In this exercise we examine 7 crystals that contain niobium. The table reports their density, volume per atom and formation energy, each calculated with PBE as implemented in VASP.

| crystal | structure | density (g/cm³) | volume per atom (Å³) | formation energy (eV/atom) |
|---|---|---|---|---|
| ZrHfNb2O8 | P422 | 7.231 | 11.2 | -2.907 |
| Ti2NbN2 | R3m | 6.174 | 11.7 | -1.347 |
| Hf3Nb3C5 | Cm | 10.195 | 12.9 | -0.852 |
| NbAlFe2 | Heusler | 7.456 | 12.9 | -0.409 |
| Ta3NbAl4 | Pmmm | 9.187 | 16.8 | -0.246 |
| TaNb2Sb | Ama2 | 10.936 | 18.5 | -0.225 |
| NbAl10W | P312 | 4.759 | 15.9 | -0.196 |

The volume per atom ranges from 11.2 Å³ for ZrHfNb2O8 to 18.5 Å³ for TaNb2Sb. A general tendency may be observed here: the higher the formation energy, the larger, as a rule, the volume per atom. The tendency does not hold in every case. Compare NbAl10W and Ta3NbAl4: the former has the higher formation energy (-0.196 eV/atom against -0.246 eV/atom), but its volume per atom is smaller (15.9 Å³ against 16.8 Å³).